# Calculated defect formation energy and maximum shift of a host atom of point defects in crystals that contain palladium

Calculations with LDA in the unnamed code give the defect formation energy and maximum shift of a host atom of the 12 point defects in crystals that contain palladium listed here.

| crystal | crystal structure | defect | defect formation energy (eV) | max. shift of a host atom (Å) |
|---|---|---|---|---|
| ZnHgPd6 | P-6m2 | Zn-on-Pd antisite (site 1 of 2), cell of 24 atoms | -0.9 | 0.14 |
| Cu3Au4PdSn4 | C2/m | Pd-on-Cu antisite (site 1 of 3), cell of 36 atoms | -0.7 | 0.17 |
| NiPdSi | P-62m | Ni-on-Pd antisite, cell of 27 atoms | 0.4 | 0.11 |
| Co3PdSi8 | Cmmm | N interstitial, cell of 25 atoms | 1.0 | 0.51 |
| PdPtSiGe | Pm | Si vacancy (next to 2 Pd and 4 Pt), cell of 31 atoms | 1.5 | 0.16 |
| Pd | fcc | Pd vacancy, cell of 26 atoms | 1.6 | 0.04 |
| CoPdTe4 | P2/m | Pd vacancy, cell of 23 atoms | 1.7 | 0.16 |
| Pd2Si | P-62m | Pd vacancy (4-fold site), cell of 26 atoms | 1.7 | 0.23 |
| K2PdC2 | P-3m1 | Pd vacancy, cell of 29 atoms | 1.7 | 0.10 |
| CoPd2RuSi8 | P2/m | Si-on-Pd antisite (site 1 of 2), cell of 24 atoms | 2.0 | 0.06 |
| La7PdRuTe2 | Cm | La vacancy (site 7 of 7), cell of 32 atoms | 2.1 | 0.65 |
| CrPdO2 | C2/m | O vacancy, cell of 31 atoms | 4.5 | 0.38 |

Knowing the defect formation energy of a crystal in this table says little about its maximum shift of a host atom. Of the crystals in the table, the La vacancy in La7PdRuTe2 has the largest maximum shift of a host atom at 0.65 Å, and the Pd vacancy in Pd has the smallest, at 0.04 Å.

Each defect is neutral, and its energy is given for exchange of atoms with the pure elements.